**Maximum zone-centre phonon frequency without LO shift and elastic constant C33 for a set of crystals that contain titanium**

We report here the maximum zone-centre phonon frequency without LO shift and elastic constant C33 of 16 crystals that contain titanium, each calculated with PBE in VASP. It should be kept in mind that calculations of this kind say nothing about whether all of these crystals can be made. Several exist only on paper.

```
crystal             max. phonon at Γ, no LO shift (cm⁻¹)  C33 (GPa)
TiO2 (P6_222)                                        953        104
CaTiTeO2 (P3m1)                                      550        131
TiAl2Co2 (I4/mmm)                                    321        165
CaTiSO2 (P3m1)                                       622        180
TiAlCu (P3m1)                                        286        217
TiAl5CoW (P4/mmm)                                    375        233
Sr2TiPbO6 (P4/mmm)                                   727        251
TiAlCo2 (P4/mmm)                                     378        252
Ti2NCl (P-6m2)                                       443        278
Sr2TiSnO6 (P4/mmm)                                   764        295
TiMo2 (I4/mmm)                                       256        318
LaTi2TaO8 (I-4m2)                                    838        359
TiWN (P31m)                                          629        449
TiWC (P3m1)                                          665        460
HfTi2CN2 (I4/mmm)                                    627        589
TiMoN2 (P6_3/mmc)                                    595        741
```

The elastic constant C33 ranges from 104 GPa for TiO2 to 741 GPa for TiMoN2. Comparing the elastic constant C33 with the maximum zone-centre phonon frequency without LO shift across the table reveals no clear trend. The 4 crystals that contain nitrogen have a mean elastic constant C33 of 514 GPa, compared with 247 GPa for the rest.